**Worked example: Fermi velocity and Young's modulus of crystals that contain nitrogen**

Using VASP 6.6.1 at the PBEsol level, we computed the Fermi velocity and Young's modulus of 6 crystals that contain nitrogen. The table collects these results.

```
crystal  structure  mean Fermi velocity (×10⁵ m/s)  Young's modulus (GPa)
WMoN2        P-3m1                            7.39                 621.79
CrMoN2       P-3m1                            4.52                 617.25
TiSiCN      P4/mmm                            6.81                 365.54
TiTaN         P3m1                            3.76                 333.09
Hf2AlN        R-3m                            5.19                 239.01
Co2NF        P-4m2                            1.90                  71.13
```

The Young's modulus ranges from 71.13 GPa for Co2NF to 621.79 GPa for WMoN2. In most cases, the crystal with the higher Fermi velocity also has the higher Young's modulus. A counterexample is found in TiSiCN and CrMoN2: 6.81 ×10⁵ m/s against 4.52 ×10⁵ m/s in Fermi velocity, so TiSiCN has the higher Fermi velocity, but 365.54 GPa against 617.25 GPa in Young's modulus, so its Young's modulus is lower.